**Minimum direct gap and mean nearest-neighbour distance of single layers**

The table below lists the minimum direct gap and mean nearest-neighbour distance of 17 single layers. All values were calculated with GFN1-xTB in tblite 0.8.0.

```
crystal,minimum direct gap (eV),mean nearest-neighbour distance (Å)
TiW2SeS5,0.24,2.39
ZrWSeS3,0.29,2.48
ZrWSe4,0.29,2.58
Zr2TiSe3S3,0.38,2.49
BAs,0.47,1.93
Zr3Se5S,0.70,2.62
Zr2Se3S,0.74,2.61
BP,0.85,1.86
Pt3Se5S,1.08,2.49
Pt3SnSe8,1.24,2.53
B2AsN,1.30,1.59
Mo3TeSe5,1.35,2.58
Mo3SeS5,1.40,2.47
MoS2,1.41,2.46
WMoSe3S,1.67,2.48
W2MoSe6,1.74,2.53
W3TeSe5,2.03,2.54
```

No clear tendency links the minimum direct gap to the mean nearest-neighbour distance in these results. The minimum direct gap ranges from 0.24 eV for TiW2SeS5 up to 2.03 eV for W3TeSe5.